**Band gaps for a set of crystals of two elements**

Here we consider 12 crystals of two elements and report their band gaps, which were calculated at the r2SCANh level with VASP. All calculations start from crystal structures that were first relaxed with PBE. The mean atomic mass simply reflects the formula of each crystal and is not a calculated result.

```
crystal	mean atomic mass (u)	band gap (eV)
CuCl (wurtzite)	49.5	1.9
Ta2O5 (I4/mmm)	63.1	2.9
WO3 (P6/mmm)	58.0	1.6
LiCl (rock salt)	21.2	7.8
HfO2 (Pca2_1)	70.2	5.8
Si7Ge (I-42m)	33.7	1.2
GeO2 (P4_12_12)	34.9	4.8
AlH3 (R-3c)	7.5	3.4
SnO2 (P4_2/mnm)	50.2	2.1
Ta2O5 (Pmmn)	63.1	3.5
Cu2O (Pn-3m)	47.7	1.6
ZrO2 (P4_2/mnm)	41.1	4.9
```

Among these crystals, LiCl has the largest band gap, at 7.8 eV, while Si7Ge has the smallest, at 1.2 eV. Knowing the mean atomic mass of a crystal in this set says little about its band gap.